## Computed Poisson's ratio and heat capacity at 300 K of crystals of four elements

We calculated the Poisson's ratio and heat capacity at 300 K of 8 crystals of four elements. The method was PET-OMAD-S, and the program was UPET. The results fill the table below.

\begin{tabular}{lrr}
\hline
crystal & Poisson's ratio & isobaric heat capacity at 300 K (J/(K·mol of atoms)) \\
\hline
SrCa2BiN (P4/mmm) & 0.167 & 24 \\
SrCaW2O8 (I-4) & 0.316 & 19 \\
SrMo2PbO8 (I-4) & 0.321 & 20 \\
CaMg2C3N6 (C2/m) & 0.354 & 17 \\
BaW2PbO8 (I-4) & 0.347 & 20 \\
K3NaMg4Sb4 (I4mm) & 0.253 & 25 \\
K4Mg4SbP3 (I4mm) & 0.231 & 24 \\
LuYV2O8 (I-4m2) & 0.319 & 19 \\
\hline
\end{tabular}

Sort the crystals by Poisson's ratio, and the heat capacity at 300 K mostly falls as you go. Not every crystal fits. SrMo2PbO8 has a higher Poisson's ratio than SrCaW2O8, 0.321 against 0.316. Yet its heat capacity at 300 K is higher, 20 J/(K·mol of atoms) against 19 J/(K·mol of atoms). On average, the heat capacity at 300 K is 20 J/(K·mol of atoms) for the 4 crystals that contain oxygen, and 22 J/(K·mol of atoms) for the others. At the top for heat capacity at 300 K stands K3NaMg4Sb4, with 25 J/(K·mol of atoms). At the bottom stands CaMg2C3N6, with 17 J/(K·mol of atoms).

Not every crystal here may be possible to make. Calculations of this kind cannot settle that, and some of these crystals exist only on paper.